Results for crystals of space group C2: band gaps

Here the calculated band gaps are shown for 8 crystals of space group C2. The values come from LAK calculations carried out in VASP 6.6.1. The calculations start from structures that were relaxed earlier with PBEsol. The mean atomic mass in the table is not a result of the calculations. It follows directly from the chemical formula.

| crystal | band gap (eV) | mean atomic mass (u) |
|---|---|---|
| TaNbP2 | 0.0 | 84.0 |
| Tl3Cu5O4 | 1.1 | 82.9 |
| BaLaBiCl8 | 3.9 | 69.9 |
| In3Cu5O4 | 0.0 | 60.5 |
| TiNbSi2Ge2 | 0.0 | 57.0 |
| LaYTaNbO8 | 4.2 | 52.5 |
| LuYSi2O7 | 5.5 | 39.3 |
| ScInSi2O7 | 4.4 | 29.8 |

Across most of the table, the crystals with a higher mean atomic mass are the ones with a smaller band gap. This does not hold for Tl3Cu5O4 and In3Cu5O4. Although Tl3Cu5O4 has the higher mean atomic mass of the two (82.9 u against 60.5 u), its band gap is larger, at 1.1 eV against 0.0 eV.